## Crystals that contain calcium: formation energy, volume per atom and minimum direct gap

Calculations with AM05 in SIESTA 5.4.2 supplied the formation energy, volume per atom and minimum direct gap for the 20 crystals that contain calcium listed here. No calculation was needed for the mean atomic mass, which is fixed by the composition of each crystal.

```
crystal           structure  formation energy (eV/atom)  volume per atom (Å³)  minimum direct gap (eV)  mean atomic mass (u)
CaIn2Te4                I-4                      -0.601                35.348                     1.52                 111.4
NaCaLaI6               P312                      -1.758                41.157                     2.88                 107.0
CaGa2Te4               Cccm                      -0.690                31.191                     0.50                  98.6
Ca4IBr7                  Cm                      -2.108                34.165                     3.97                  70.5
CaSn2PbO6            P4/mmm                      -1.749                13.585                     0.97                  58.1
BaCaSn2O6            P4/mmm                      -2.212                13.819                     0.74                  51.1
KCaZrBiO6             F-43m                      -2.199                14.344                     1.10                  47.5
CaCu2S2              I4/mmm                      -0.883                16.264                     1.06                  46.3
KCaZrTaO6             F-43m                      -3.088                13.244                     2.61                  44.7
CaTi2PbO6            P4/mmm                      -2.782                11.819                     2.05                  43.9
CaSnO3               I4/mcm                      -2.260                12.830                     1.97                  41.4
BaCaTi2O6              Amm2                      -3.254                12.168                     2.44                  36.9
KCaZrNbO6             F-43m                      -3.007                13.265                     2.25                  35.9
Ca2TiSnO6             Fm-3m                      -2.613                12.373                     3.20                  34.3
Ca3CdF8                Cmmm                      -3.601                13.498                     5.28                  32.1
Ca3ZnO4                Cmmm                      -2.621                12.680                     3.06                  31.2
CaTiO3                 P4mm                      -3.308                11.583                     2.78                  27.2
CaTiO3     cubic perovskite                      -3.301                11.378                     2.33                  27.2
Ca3MgF8                Cmmm                      -3.879                12.763                     6.68                  24.7
Ca3BeF8                Cmmm                      -3.567                12.202                     5.91                  23.4
```

Among these crystals, Ca3MgF8 has the largest minimum direct gap, at 6.68 eV, and CaGa2Te4 the smallest, at 0.50 eV. As a rule, though not without exceptions, the formation energy falls as the minimum direct gap rises. The trend fails for Ca4IBr7 against KCaZrNbO6: Ca4IBr7 leads in minimum direct gap (3.97 eV against 2.25 eV), but its formation energy is higher (-2.108 eV/atom against -3.007 eV/atom). A mean minimum direct gap of 5.96 eV is found for the 3 entries that contain fluorine, compared with 2.08 eV for the rest.